This table holds the Young's modulus, formation energy and volume per atom that I calculated for 13 crystals that contain magnesium. The calculations were done with PBE in SIESTA 5.4.2.

```
crystal             Young's modulus (GPa)  formation energy (eV/atom)  volume per atom (Å³)
MgHfO3 (R32)                       183.95                     -3.2602                11.860
MgZnAl4O8 (F-43m)                  241.64                     -2.8196                 9.825
Mg2SiO4 (spinel)                   276.21                     -2.8045                 9.767
Mg3ZnO4 (R-3m)                     264.44                     -2.4402                 9.883
SrMgS2 (R-3m)                       86.94                     -1.8587                22.761
MgZn2CdO4 (P3m1)                    93.01                     -1.6573                13.463
MgCdNF (P3m1)                       56.79                     -1.0517                16.198
MgHgS2 (P-4m2)                      39.92                     -0.9914                24.646
MgHgNF (P3m1)                       59.21                     -0.8982                16.660
LiMg2Pt (Heusler)                   93.10                     -0.6232                16.712
MgAu3 (Cu3Au type)                  73.42                     -0.3897                17.960
LuMg (CsCl type)                    60.24                     -0.0297                25.671
Mg3GaP (Pm-3m)                      49.42                     -0.0235                23.585
```

I find the highest Young's modulus for Mg2SiO4 (276.21 GPa) and the lowest for MgHgS2 (39.92 GPa). In most cases a higher Young's modulus goes along with a smaller volume per atom. An exception is SrMgS2: its Young's modulus (86.94 GPa) is higher than that of MgCdNF (56.79 GPa), yet its volume per atom (22.761 Å³) is larger than that of MgCdNF (16.198 Å³).

I keep in mind that PBE usually gives slightly too large volumes and therefore slightly too low densities.